### Point defects in crystals that contain indium, calculated outward shift of the neighbours, maximum shift of a host atom and maximum gap near the Fermi level

Values of outward shift of the neighbours, maximum shift of a host atom and maximum gap near the Fermi level for 8 point defects in crystals that contain indium are given below. They were calculated with Quantum ESPRESSO 7.5 at the PBE level.

| crystal | crystal structure | defect | mean outward shift of neighbours (Å) | max. shift of a host atom (Å) | max. gap near the Fermi level (eV) |
|---|---|---|---|---|---|
| Sc4InN5 | C2/m | N vacancy (next to 2 In and 4 Sc), cell of 29 atoms | 0.050 | 0.14 | 0.5 |
| Sc2Al3In3N8 | Cm | In-on-Al antisite (site 3 of 3), cell of 32 atoms | 0.199 | 0.21 | 1.5 |
| Al2GaInO6 | P-3m1 | O vacancy (next to 1 Al and 3 Ga), cell of 29 atoms | -0.014 | 0.62 | 1.3 |
| ScInN2 | C2/m | N vacancy (next to 3 In and 3 Sc), cell of 23 atoms | 0.033 | 0.17 | 0.6 |
| Sc2InN3 | P-3m1 | In-on-Sc antisite, cell of 24 atoms | 0.052 | 0.07 | 1.3 |
| AlGaIn2N4 | I-42m | Ga-on-Al antisite, cell of 32 atoms | 0.055 | 0.06 | 0.6 |
| VInO4 | P2/c | V-on-In antisite, cell of 24 atoms | -0.187 | 0.33 | 1.4 |
| Al2InN3 | Cm | N vacancy (site 5 of 6), cell of 35 atoms | 0.005 | 0.27 | 2.2 |

The O vacancy in Al2GaInO6 has the largest maximum shift of a host atom in the table, at 0.62 Å. The Ga-on-Al antisite in AlGaIn2N4 has the smallest, at 0.06 Å. Where the maximum shift of a host atom is larger, the outward shift of the neighbours is mostly smaller. The tendency does not hold for the In-on-Al antisite in Sc2Al3In3N8 and the N vacancy in Sc4InN5. Here the In-on-Al antisite in Sc2Al3In3N8 has the larger maximum shift of a host atom, 0.21 Å against 0.14 Å, but a larger outward shift of the neighbours, 0.199 Å against 0.050 Å.